Below are 9 crystals of space group P-42m that contain nitrogen with their volume per atom and lattice parameter c. All values were calculated with PBE using CP2K.

```
crystal    volume per atom (Å³)   c (Å)
Y2ScAlN4                 15.300  4.8690
YScAl2N4                 13.416  4.7819
AlGa2SbN4                13.344  4.6995
YAlGa2N4                 13.101  4.6496
AlGa2AsN4                12.591  4.6196
Al2GaInN4                12.225  4.6044
ScAl2GaN4                11.907  4.6104
Al2InBN4                 10.509  4.3087
ScAl2BN4                 10.251  4.2073
```

On the whole, the lattice parameter c rises with the volume per atom. For Al2GaInN4 and ScAl2GaN4 the order is different: Al2GaInN4 has the larger volume per atom (12.225 Å³ versus 11.907 Å³), while its lattice parameter c (4.6044 Å) is smaller than that of ScAl2GaN4 (4.6104 Å).